## Calculated change in volume per atom and distance to the site's neighbours across antimony-doped crystals

The table lists the change in volume per atom and distance to the site's neighbours of 12 antimony-doped crystals, which we calculate with PBEsol in Quantum ESPRESSO.

```
crystal	crystal structure	defect	change in volume (%)	mean distance to neighbours (Å)
Si3GeO8	R-3	Sb-doped, cell of 24 atoms	7.90	2.1051
NaSi	C2/c	Sb-doped, cell of 32 atoms	2.32	2.7079
NiPt5SiGe3	Amm2	Sb-doped, cell of 30 atoms	1.65	2.6410
Ni2SiO4	spinel	Sb-doped, cell of 28 atoms	5.48	2.0029
Ca6GeSnO2	Fm-3m	Sb-doped, cell of 40 atoms	0.67	3.4050
Pb2SeS	P4/nmm	Sb-doped, cell of 32 atoms	0.87	3.0673
BaSnO3	cubic perovskite	Sb-doped, cell of 35 atoms	1.27	2.0337
HgTe	wurtzite	Sb-doped, cell of 36 atoms	-0.37	2.7196
In2CdO4	spinel	Sb-doped, cell of 28 atoms	1.99	2.1852
GeO2	P4_2/mnm	Sb-doped, cell of 24 atoms	5.91	2.0262
Cd2TeSe	R3m	Sb-doped, −2.4% biaxial strain in the (0001) plane, cell of 28 atoms	0.27	2.7179
La2Ti2O7	Fd-3m	Sb-doped, cell of 44 atoms	1.67	2.0870
```

A larger distance to the site's neighbours tends to go with a smaller change in volume per atom in this set. An exception is Sb-doped NaSi, whose distance to the site's neighbours of 2.7079 Å is larger than that of Sb-doped BaSnO3 (2.0337 Å), while its change in volume per atom, 2.32 %, is larger than that of Sb-doped BaSnO3, 1.27 %. Sb-doped Si3GeO8 and Sb-doped Ni2SiO4 likewise break the pattern. Sb-doped Si3GeO8 shows the larger distance to the site's neighbours, 2.1051 Å compared with 2.0029 Å, but its change in volume per atom is larger, at 7.90 % compared with 5.48 % for Sb-doped Ni2SiO4. At 7.90 %, the change in volume per atom of Sb-doped Si3GeO8 exceeds that of every other crystal here, and at -0.37 %, the change in volume per atom of Sb-doped HgTe falls below all the rest. For the 4 crystals that contain silicon, the mean change in volume per atom is 4.34 %, while the remaining crystals average 1.53 %.